**Computed minimum direct gap, ionisation energy and electron affinity in films with (11-20) faces**

I ran PBEsol calculations in SIESTA 5.4.2 for 14 films with (11-20) faces. The table gives the resulting minimum direct gap, ionisation energy and electron affinity for each of them. The crystal structures come from an earlier relaxation with LDA.

| crystal | crystal structure | film | minimum direct gap (eV) | ionisation energy (eV) | electron affinity (eV) |
|---|---|---|---|---|---|
| In3AsP2(11-20) | P3m1 | 6.2 Å | 0.760 | 5.06 | 4.608 |
| GaAuTe2(11-20) | P3m1 | 6.6 Å | 0.443 | 4.99 | 4.602 |
| In4As3N(11-20) | R3m | 6.1 Å | 0.534 | 4.75 | 4.305 |
| Al2Ga5In3N10(11-20) | – | 8 Å, Al at the surface | 1.167 | 5.45 | 4.280 |
| NaNbO3(11-20) | R3c | 8.1 Å | 2.861 | 6.94 | 4.157 |
| SiGe2C(11-20) | R3m | 3.5 Å | 0.943 | 4.77 | 4.049 |
| ScInO3(11-20) | R-3 | 10.7 Å | 2.430 | 6.41 | 4.030 |
| CdPbTe2(11-20) | R-3m | 4.4 Å | 1.503 | 4.85 | 3.798 |
| GaP(11-20) | wurtzite | 7.6 Å | 1.831 | 5.47 | 3.757 |
| GaInSbAs(11-20) | P3m1 | 8.5 Å | 1.152 | 4.80 | 3.723 |
| CdHgTeSe(11-20) | P3m1 | 4.4 Å | 2.172 | 5.42 | 3.251 |
| Zn5TeSe4(11-20) | R3m | 4.0 Å | 2.932 | 5.78 | 2.850 |
| BaCa2Sb2(11-20) | P-3m1 | 5.1 Å | 1.852 | 3.30 | 1.555 |
| KScO2(11-20) | R-3m | 4.8 Å | 2.673 | 3.37 | 0.699 |

Of all entries, In3AsP2(11-20) has the largest electron affinity, at 4.608 eV, and KScO2(11-20) the smallest, at 0.699 eV. A larger minimum direct gap tends to come with a smaller electron affinity here, although the pattern is not strict.

Among the exceptions I count NaNbO3(11-20) and GaInSbAs(11-20). Here the crystal with the larger minimum direct gap, NaNbO3(11-20) (2.861 eV against 1.152 eV), has the larger electron affinity (4.157 eV against 3.723 eV). A similar minimum direct gap does not guarantee a similar electron affinity. For GaP(11-20) I get 1.831 eV and 3.757 eV, for BaCa2Sb2(11-20) 1.852 eV and 1.555 eV.